**Point defects in crystals that contain tin: change in volume per atom, distance to the site's neighbours and substitution energy**

Listed below are the change in volume per atom, distance to the site's neighbours and substitution energy of 9 point defects in crystals that contain tin. All values were obtained from calculations with optB88-vdW in CP2K 2026.2.

```
crystal     crystal structure                      defect  change in volume (%)  mean distance to neighbours (Å)  substitution energy (eV)
Ge2SnTe2Se               P3m1  Ga-doped, cell of 24 atoms                  -0.5                             2.93                       0.0
ReSnS4                  P-6m2  Sb-doped, cell of 24 atoms                   1.8                             2.83                       0.6
HfTiSn2S8                  Cm  Bi-doped, cell of 24 atoms                   1.5                             2.73                       0.6
Sn                    diamond  Si-doped, cell of 32 atoms                  -1.7                             2.70                       0.5
GeSn                     P3m1  Si-doped, cell of 24 atoms                  -0.8                             2.56                       0.3
SnSe2               CdI2 type  Ir-doped, cell of 27 atoms                  -3.6                             2.54                      -0.2
Sn5C3                   P-43m  Ga-doped, cell of 32 atoms                  -1.5                             2.49                      -0.6
SnC                  wurtzite  Sb-doped, cell of 36 atoms                   0.9                             2.24                       2.0
Ga4SnO8                  C2/m  Al-doped, cell of 26 atoms                  -1.1                             1.79                      -3.2
```

The smallest change in volume per atom is obtained for Ir-doped SnSe2, with -3.6 %, and the largest for Sb-doped ReSnS4, with 1.8 %. Crystals with a higher substitution energy mostly have a larger change in volume per atom as well. Si-doped Sn and Ga-doped Ge2SnTe2Se run against this tendency. Although Si-doped Sn has the higher substitution energy (0.5 eV, compared with 0.0 eV for Ga-doped Ge2SnTe2Se), its change in volume per atom of -1.7 % is smaller than the -0.5 % of Ga-doped Ge2SnTe2Se. The energies listed apply to neutral defects, where atoms are exchanged with the pure elements.